The following table summarises calculated formation energy, density and volume per atom for 11 crystals that contain sulfur, obtained with PET-MAD-S 1.6 in UPET 0.3.1. Of the quantities in the table, the mean atomic mass is the one that follows from the formula rather than from a calculation.

| crystal | mean atomic mass (u) | formation energy (eV/atom) | density (g/cm³) | volume per atom (Å³) |
|---|---|---|---|---|
| Mg2GaAuS4 (I-42m) | 55.44 | -1.07 | 4.200 | 21.9 |
| Be4HgSe4S (Imm2) | 58.46 | -0.79 | 5.184 | 18.7 |
| Zn2CdSeS2 (P3m1) | 64.38 | -0.89 | 4.749 | 22.5 |
| CdS (rock salt) | 72.23 | -0.75 | 5.940 | 20.2 |
| Zn3TeSeS (P3m1) | 72.46 | -0.78 | 5.120 | 23.5 |
| SrAu2SiS4 (I222) | 79.74 | -0.96 | 5.597 | 23.7 |
| CdSnSeS (P4/mmm) | 85.54 | -0.53 | 5.985 | 23.7 |
| Zn4Hg4Te4Se3S (Pm) | 115.20 | -0.44 | 6.740 | 28.4 |
| Hg5SeS4 (R3m) | 121.02 | -0.23 | 7.484 | 26.9 |
| Pb2TeS (R-3m) | 143.51 | -0.59 | 7.744 | 30.8 |
| Pb3Te2S (I4/mmm) | 151.48 | -0.54 | 7.762 | 32.4 |

Among all entries, the largest volume per atom is found for Pb3Te2S and the smallest volume per atom for Be4HgSe4S, with values of 32.4 Å³ and 18.7 Å³ respectively. The mean atomic mass and the volume per atom broadly rise together. Where the mean atomic mass is higher, the volume per atom is usually larger too. The trend does not hold for every pair. For Be4HgSe4S the mean atomic mass is 58.46 u, higher than the 55.44 u of Mg2GaAuS4, but the volume per atom of Be4HgSe4S is 18.7 Å³, which is smaller than the 21.9 Å³ found for Mg2GaAuS4.